## Crystals of space group F-43m that contain oxygen and their elastic constant C44, lattice parameter a and density

Calculations with SevenNet-0 in SevenNet 0.13.0 provide the elastic constant C44, lattice parameter a and density of 17 crystals of space group F-43m that contain oxygen, which are given in the table below.

| crystal | C44 (GPa) | a (Å) | density (g/cm³) |
|---|---|---|---|
| ZnIn4HgO8 | 50.7 | 9.2422 | 7.18 |
| SiPbO4 | 18.1 | 8.4391 | 3.31 |
| SnSiO4 | 36.6 | 8.1842 | 2.55 |
| ZrSiO4 | 24.6 | 8.3193 | 2.11 |
| MgZnIn4O8 | 58.0 | 9.0586 | 6.05 |
| Cd4SiSnO8 | 35.6 | 9.0767 | 6.43 |
| ZnGa4CdO8 | 79.5 | 8.6087 | 6.09 |
| MgSc4ZnO8 | 74.6 | 8.8224 | 3.85 |
| InAgIr4O8 | 25.0 | 9.0472 | 10.04 |
| MgAl4CdO8 | 100.3 | 8.3269 | 4.29 |
| Sc4ZnCdO8 | 65.5 | 8.9662 | 4.47 |
| CaLaTiAlO6 | 106.0 | 7.6892 | 5.11 |
| MgAl4CuO8 | 103.0 | 8.1719 | 3.94 |
| ZnIn4CdO8 | 53.0 | 9.1987 | 6.53 |
| TiSiO4 | 32.4 | 7.9439 | 1.85 |
| Mg4SiSnO8 | 86.0 | 8.4347 | 4.12 |
| LiInIr4O8 | 28.4 | 8.8785 | 9.67 |

As the density increases, the lattice parameter a mostly increases too. Not every pair follows this pattern. For CaLaTiAlO6 the density is 5.11 g/cm³ and for SiPbO4 it is 3.31 g/cm³, so CaLaTiAlO6 has the higher density, yet the lattice parameter a of CaLaTiAlO6, 7.6892 Å, is smaller than the 8.4391 Å of SiPbO4. The 5 crystals that contain indium have a mean density of 7.89 g/cm³, while the others have one of 4.01 g/cm³.